Crystals that contain silver: density of states near the Fermi level and volume per atom

We calculated the density of states near the Fermi level and volume per atom of 12 crystals that contain silver. The method was optB86b-vdW, and the program was VASP 6.6.1.

\begin{tabular}{lrrr}
\hline
crystal & structure & DOS within 0.2 eV of the Fermi level (states/eV per atom) & volume per atom (Å³) \\
\hline
SrGa2Ag3 & P6/mmm & 0.5 & 20.8 \\
MgAg & CsCl type & 0.3 & 18.0 \\
AgAu5 & R32 & 0.3 & 17.5 \\
AlAg & P2\_13 & 0.2 & 16.7 \\
Al5Ag & C2/m & 0.4 & 16.6 \\
Zr2Cu3Ag & P3m1 & 0.6 & 16.5 \\
AgPt3 & I4/mmm & 1.3 & 15.7 \\
AgIrW2 & Pmm2 & 0.7 & 15.4 \\
Ta2Cu3Ag & P3m1 & 0.6 & 15.1 \\
Ti2Cu3Ag & P3m1 & 0.8 & 14.3 \\
AlCu2Ag & P4mm & 0.3 & 13.8 \\
Cu3Ag & I4/mmm & 0.3 & 13.1 \\
\hline
\end{tabular}

Of all crystals listed, AgPt3 has the highest density of states near the Fermi level (1.3 states/eV per atom). AlAg has the lowest density of states near the Fermi level (0.2 states/eV per atom). Knowing the volume per atom of a crystal in this table does not help predict its density of states near the Fermi level. The 3 crystals that contain aluminium have a mean density of states near the Fermi level of 0.3 states/eV per atom. For the others, the mean is 0.6 states/eV per atom.